### The density and mean nearest-neighbour distance of crystals of space group P6_222

For 8 crystals of space group P6_222 we list here the density and mean nearest-neighbour distance, which were obtained from calculations with PET-MAD-S 1.6, carried out in UPET. The mean atomic mass in the table is not a result of the calculations but follows directly from the chemical formula.

```
crystal  density (g/cm³)  mean nearest-neighbour distance (Å)  mean atomic mass (u)
MoPb2               12.8                               2.9733                   170
HfSn2               10.4                               2.9804                   139
WSi2                10.0                               2.5593                    80
MoSi2                6.4                               2.5532                    51
SnO2                 3.7                               1.9239                    50
CdF2                 2.6                               2.1061                    50
VSi2                 4.8                               2.4643                    36
TiO2                 2.2                               1.8083                    27
```

Of the crystals listed, HfSn2 has the largest mean nearest-neighbour distance, 2.9804 Å, and TiO2 the smallest, at 1.8083 Å. A tendency can be seen between the two properties, in that a higher density usually comes with a larger mean nearest-neighbour distance. The tendency does not hold everywhere. Compared with HfSn2, MoPb2 has the higher density (12.8 g/cm³ against 10.4 g/cm³) but a mean nearest-neighbour distance that is smaller, 2.9733 Å against 2.9804 Å.